# Computed mean nearest-neighbour distance and density of states near the Fermi level for crystals of space group P3m1 that contain sulfur

This table gathers 8 crystals of space group P3m1 that contain sulfur and gives the mean nearest-neighbour distance and density of states near the Fermi level of each, as optB88-vdW predicts them in CP2K.

| crystal | mean nearest-neighbour distance (Å) | DOS within 0.2 eV of the Fermi level (states/eV per atom) |
|---|---|---|
| TaNbTe2S2 | 2.60 | 1.102 |
| TaMoTe2S2 | 2.58 | 0.577 |
| TaWSeS3 | 2.47 | 0.426 |
| Pt2TeSe2S | 2.56 | 0.297 |
| Ti3Se5S | 2.54 | 0.256 |
| HfWTe3S | 2.73 | 0.250 |
| TiSeS | 2.48 | 0.198 |
| Hf2TeSeS2 | 2.63 | 0.180 |

This set of crystals reveals no clear connection between the mean nearest-neighbour distance and the density of states near the Fermi level. The largest mean nearest-neighbour distance belongs to HfWTe3S (2.73 Å) and the smallest to TaWSeS3 (2.47 Å).